### Distance to the site's neighbours and change in volume per atom of silver-doped crystals

For this table we took 9 silver-doped crystals and ran r2SCAN+D3(BJ) calculations in the unnamed plane-wave code to get their distance to the site's neighbours and change in volume per atom.

| crystal | crystal structure | defect | mean distance to neighbours (Å) | change in volume (%) |
|---|---|---|---|---|
| Y | fcc | Ag-doped, cell of 27 atoms | 3.51 | -2.348 |
| As2Te3 | R-3m | Ag-doped, cell of 35 atoms | 2.77 | -2.056 |
| SnS2 | P6_3mc | Ag-doped, cell of 24 atoms | 2.53 | -1.479 |
| Ba2MgGa7 | P-4m2 | Ag-doped, cell of 40 atoms | 2.65 | -0.401 |
| Cd2SnO4 | Pbam | Ag-doped, cell of 28 atoms | 2.37 | 0.073 |
| GaP | zinc blende | Ag-doped, cell of 54 atoms | 2.42 | 0.299 |
| ZnGa2S4 | P-42m | Ag-doped, cell of 28 atoms | 2.46 | 1.672 |
| Mg3Zn5O8 | Cm | Ag-doped, cell of 32 atoms | 2.20 | 1.870 |
| WS2 | P6_3/mmc | Ag-doped, cell of 24 atoms | 2.53 | 2.343 |

The largest change in volume per atom in the table belonged to Ag-doped WS2 (2.343 %), and the smallest change in volume per atom belonged to Ag-doped Y (-2.348 %). We saw distance to the site's neighbours run against change in volume per atom in the main, so that a larger change in volume per atom usually went with a smaller distance to the site's neighbours. One exception was Ag-doped WS2 against Ag-doped Cd2SnO4. Ag-doped WS2 had the larger change in volume per atom (2.343 % against 0.073 %), yet its distance to the site's neighbours was larger, 2.53 Å against 2.37 Å.